## Computed density, formation energy and mean nearest-neighbour distance of crystals that contain platinum

We calculated the density, formation energy and mean nearest-neighbour distance of 7 crystals that contain platinum with r2SCAN in VASP, and the table collects the results.

```
crystal	structure	density (g/cm³)	formation energy (eV/atom)	mean nearest-neighbour distance (Å)
NbPt2Si3	Pmc2_1	10.3	-0.6775	2.455
TiPt8	I4/mmm	19.5	-0.4882	2.729
K2PtF4	P4/mmm	4.6	-2.3193	2.212
Hf3Pt4Si	Pm	15.7	-1.0419	2.572
CoPt6IrSi8	Cm	11.8	-0.6920	2.377
Pt2Ru2Si3Ge	Pm	10.7	-0.6142	2.425
PtIrSiGe	Pm	13.2	-0.6163	2.438
```

The largest mean nearest-neighbour distance belongs to TiPt8, at 2.729 Å. The smallest belongs to K2PtF4, at 2.212 Å. Comparing any two crystals, the one with the larger mean nearest-neighbour distance usually has the higher density too. For NbPt2Si3 and CoPt6IrSi8, the mean nearest-neighbour distance is 2.455 Å and 2.377 Å, and the density is 10.3 g/cm³ and 11.8 g/cm³. Here the crystal with the larger mean nearest-neighbour distance has the lower density, against the tendency.